Calculations with LAK, run in VASP 6.6.1, provide the densities of states near the Fermi level of the 14 crystals of space group Pmm2 below. The crystal structures come from an earlier relaxation with a different method, r2SCAN. The formula gives the mean atomic mass directly. It is not an outcome of the calculations.

```
crystal	mean atomic mass (u)	DOS within 0.2 eV of the Fermi level (states/eV per atom)
NiPtMo2	111	0.72
ZrSiSnC	63	0.61
TiAl3	32	0.60
WMoN2	77	0.51
TaCrMo2P4	69	0.42
TiTa2WSi4	88	0.40
ZrHf2TiSi4	76	0.39
TaWMo2P4	85	0.35
TaNbMo2P4	74	0.34
LiNb2AlO6	32	0.30
K2NbBiO6	48	0.19
TaNbAs2	106	0.16
TaNbP2	84	0.16
TaNbN2	75	0.03
```

At 0.72 states/eV per atom, the density of states near the Fermi level of NiPtMo2 is the highest in the table. The lowest density of states near the Fermi level belongs to TaNbN2, with 0.03 states/eV per atom. No clear pattern connects the mean atomic masses in this table with the densities of states near the Fermi level. A mean density of states near the Fermi level of 0.20 states/eV per atom holds for the 6 crystals that contain niobium, against 0.50 states/eV per atom for the rest.